Table of densities for crystals of space group Pm-3m

I calculated densities for 13 crystals of space group Pm-3m with PET-MAD-S 1.6, using UPET. The results are collected in the table below. I derived the mean atomic mass from each formula. It is not a calculated result.

```
crystal   density (g/cm³)  mean atomic mass (u)
Ge                   6.30                  72.6
Sr3CaF8              4.05                  37.9
K4Br3Cl              2.56                  53.9
Ti4CN3               5.25                  30.7
Na3ClO               2.25                  24.1
Se                   5.87                  79.0
CaB6                 2.48                  15.0
Sc3PbB               5.75                  70.6
Ga3InP4              5.21                  56.0
Na4Br3Cl             3.01                  45.9
CaMg3F8              3.39                  22.1
Li8Te3O              3.40                  37.9
Li4Br3Cl             3.22                  37.9
```

As a rule, the density is higher where the mean atomic mass is higher, though not in every case. This does not hold for K4Br3Cl and Ti4CN3. Although K4Br3Cl has the higher mean atomic mass (53.9 u against 30.7 u), its density of 2.56 g/cm³ is lower than that of Ti4CN3, 5.25 g/cm³. Why is K4Br3Cl less dense than Ti4CN3 when its atoms are heavier? They take up more room, 34.9 Å³ per atom compared with 9.7 Å³, and density is mean atomic mass over volume per atom. The highest density in the table belongs to Ge (6.30 g/cm³), the lowest to Na3ClO (2.25 g/cm³). Among the entries, 4 crystals contain chlorine. Their mean density comes to 2.76 g/cm³, while the remaining crystals give 4.63 g/cm³. Down the group, the density drops from one member to the next: Li4Br3Cl 3.22 g/cm³, Na4Br3Cl 3.01 g/cm³, K4Br3Cl 2.56 g/cm³.